### Electron affinity, ionisation energy and minimum direct gap of films that contain lithium

Listed below are the electron affinity, ionisation energy and minimum direct gap of 6 films that contain lithium. All values were obtained from MS2 calculations in GPAW. Structural relaxation was carried out beforehand with r2SCAN.

| crystal | crystal structure | film | electron affinity (eV) | ionisation energy (eV) | minimum direct gap (eV) |
|---|---|---|---|---|---|
| Ba2Li2CS(11-20) | P-6m2 | 8.3 Å | 2.018 | 2.293 | 0.3 |
| Li4PH(001) | I4_1/a | 6.0 Å | 1.558 | 3.449 | 1.9 |
| Li2O(111) | antifluorite | 5.3 Å | 0.944 | 3.939 | 3.0 |
| Li2Se(110) | antifluorite | 12.8 Å | 1.762 | 5.425 | 3.7 |
| LiGaSe2(110) | I-42d | 10.4 Å | 3.416 | 6.245 | 2.8 |
| LiCl(110) | rock salt | 3.6 Å | 1.476 | 7.265 | 5.8 |

Of the crystals in the table, LiCl(110) has the highest ionisation energy (7.265 eV) and Ba2Li2CS(11-20) the lowest ionisation energy (2.293 eV). For most pairs of crystals in the table, the one with the larger minimum direct gap also has the higher ionisation energy. An exception is Li2O(111): its minimum direct gap is larger than that of LiGaSe2(110) (3.0 eV against 2.8 eV), yet its ionisation energy is lower (3.939 eV against 6.245 eV).